### Calculated minimum direct gap and formation energy of crystals that contain niobium

The table lists the minimum direct gap and formation energy of 10 crystals that contain niobium, calculated with LDA in VASP 6.6.1.

| crystal | minimum direct gap (eV) | formation energy (eV/atom) |
|---|---|---|
| La2ScNbO7 (Ama2) | 3.423 | -3.69 |
| Sr2ScNbO6 (Amm2) | 1.441 | -3.49 |
| Sr2LuNbO6 (P4/mmm) | 0.284 | -3.44 |
| CsCaHfNbO6 (F-43m) | 2.426 | -3.20 |
| TaNbB2O8 (I-4m2) | 3.125 | -3.10 |
| K2TaNbO6 (P4mm) | 1.940 | -2.94 |
| LaNbSiGeO8 (I-4m2) | 2.718 | -2.92 |
| Li2TaNbO6 (P4/mmm) | 2.040 | -2.83 |
| LiNb2AgO6 (R3) | 1.845 | -2.43 |
| NbAgN2 (R-3m) | 0.726 | -0.62 |

At the ends of the range of the formation energy stand NbAgN2 (-0.62 eV/atom) and La2ScNbO7 (-3.69 eV/atom). No clear relation between the formation energy and the minimum direct gap is found in this table.